For 8 crystals that contain titanium we calculated the densities with PBEsol in VASP, and the results are gathered in the table below. The mean atomic mass is not a result of the calculations but follows directly from the chemical formula.

```
crystal   structure  mean atomic mass (u)  density (g/cm³)
ZrTi3S8        Cmmm                 40.94              3.4
ZrTiS4        P-4m2                 44.56              3.9
TiSi2O6      I4/mmm                 22.23              4.5
Ti7CrN8       P-3m1                 31.20              5.5
LaYTi2O6     P4/mmm                 41.95              6.0
TiTa2Si6       C222                 64.25              7.5
HfTiB4       P6/mmm                 44.93              8.2
TiTa2C3        Cmcm                 74.30             11.6
```

As a rule of thumb for this table, a higher mean atomic mass goes along with a higher density, though not in every case. ZrTi3S8 and TiSi2O6 break the pattern: ZrTi3S8 has the higher mean atomic mass of the two (40.94 u versus 22.23 u), and still its density (3.4 g/cm³) is lower than that of TiSi2O6 (4.5 g/cm³). ZrTi3S8 ends up less dense than TiSi2O6 even though its atoms are heavier. The explanation lies in the volume per atom, 19.9 Å³ for ZrTi3S8 against 8.3 Å³ for TiSi2O6, because density is the mean atomic mass divided by that volume. A further exception is found in ZrTiS4 and Ti7CrN8, where ZrTiS4 has the higher mean atomic mass of the two (44.56 u versus 31.20 u) while its density (3.9 g/cm³) is lower than that of Ti7CrN8 (5.5 g/cm³). The comparison between ZrTiS4 and Ti7CrN8 shows that heavier atoms do not guarantee a higher density. In ZrTiS4 the volume per atom is 18.8 Å³ against 9.4 Å³, which is enough to make it the less dense crystal, as density is mean atomic mass over volume per atom. The highest density in the table belongs to TiTa2C3 (11.6 g/cm³), and the lowest to ZrTi3S8 (3.4 g/cm³).